### Change in volume per atom and maximum atomic spin moment of point defects in crystals that contain sodium

This table holds calculated values for 16 point defects in crystals that contain sodium. It gives their change in volume per atom and maximum atomic spin moment. r2SCAN in the unnamed code was used.

```
crystal,crystal structure,defect,change in volume (%),max. spin moment of an atom (μB)
NaZnAs,P4/nmm,"Pb-doped, cell of 24 atoms",6.92,0.0
NaFeO2,R-3m,"P-doped, cell of 28 atoms",4.10,3.9
Na3VO4,I-42m,"Zr-doped, cell of 32 atoms",3.57,0.2
Na3InP2O8,C2/m,"Sn-doped, cell of 56 atoms",3.19,0.7
NaNO3,R-3c,"Si-doped, cell of 30 atoms",3.19,0.2
Na2NiO2,Immm,"Ga-doped, cell of 35 atoms",2.44,0.5
KNaMg2F6,P4/mmm,16.7% O,2.39,0.8
NaTi2BiO6,R3,"In-doped, cell of 40 atoms",2.36,0.2
NaReO4,I4_1/a,12.5% N,0.96,0.5
NaTiO2,R3m,"Co-doped, cell of 28 atoms",0.84,2.0
Na2CO3,C2/m,12.5% B,0.58,0.2
NaBi,P4/mmm,"Ti-doped, cell of 32 atoms",0.56,1.5
Na2MoO4,spinel,"V-doped, cell of 56 atoms",-0.46,0.2
NaFe4Sb12,Im-3,25% Ni,-1.28,0.7
NaNiO2,C2/m,25% N,-1.82,0.8
Na4HgP2,R-3m,"C-doped, cell of 28 atoms",-3.18,0.5
```

The largest value of the change in volume per atom is 6.92 %, for Pb-doped NaZnAs. The smallest is -3.18 %, for C-doped Na4HgP2. No clear tendency connects the change in volume per atom with the maximum atomic spin moment in these crystals.